The table below holds calculated values of ionisation energy, electron affinity and band gap for 7 single layers. All of them come from PBEsol+D3(BJ) runs in GPAW. A relaxation with PBE+D3(BJ) provides the crystal structures used here.

| crystal | ionisation energy (eV) | electron affinity (eV) | band gap (eV) |
|---|---|---|---|
| Li4I2O | 6.017 | 1.53 | 4.48 |
| GeAsSe | 5.431 | 3.52 | 1.91 |
| Sb2S3 | 6.003 | 4.71 | 1.29 |
| Bi2Se2S | 5.812 | 4.85 | 0.97 |
| BiSb3Te6 | 5.070 | 4.31 | 0.76 |
| Bi2Sb2Te3S3 | 5.350 | 4.60 | 0.75 |
| SnSe2 | 5.995 | 5.28 | 0.72 |

In most pairs of crystals, the one with the larger band gap has the smaller electron affinity. Sb2S3 and BiSb3Te6 go against this tendency: Sb2S3 has the larger band gap (1.29 eV against 0.76 eV), yet its electron affinity is larger (4.71 eV against 4.31 eV). Of all entries, Li4I2O reaches the largest band gap (4.48 eV), while SnSe2 stays at the smallest (0.72 eV).